# Worked example: volume per atom and density of crystals that contain bismuth

In this exercise we work with 14 crystals that contain bismuth, whose volume per atom and density were computed at the PET-OMat-S level in UPET 0.3.1.

```
crystal        structure  volume per atom (Å³)  density (g/cm³)
BiPO4               Pbcn                 12.55             6.70
LaRu2BiO6         P4/mmm                 12.62             8.50
MnBiO3                R3                 12.90             8.03
BiO2              rutile                 15.99             8.34
Li2VBiS6             R-3                 20.14             3.84
Nb2BiSbS4          P-3m1                 21.64             6.18
GeBiSbS4           I-4m2                 24.24             5.20
AgPtBi2            P-3m1                 25.32            11.82
Al3BiAs2           I-4m2                 26.56             4.58
BaSrHf2Pt4Bi4        R3m                 27.50            11.06
K3Au3Bi2           P-6m2                 31.60             7.40
InBi2             P6/mmm                 32.24             9.15
Ge2Bi2Te4S            Cm                 32.44             6.29
LiBiI4              Imma                 40.80             4.91
```

At the top of the range stands LiBiI4, with a volume per atom of 40.80 Å³. At the bottom stands BiPO4, with 12.55 Å³. Within this table, density and volume per atom show no clear relation. Density is the mean atomic mass divided by the volume per atom. With the mass in u and the volume in Å³, multiplying the quotient by 1.6605 gives g/cm³. Splitting the table helps. For the 4 crystals that contain oxygen, the mean volume per atom is 13.52 Å³, and for the remaining ones it is 28.25 Å³.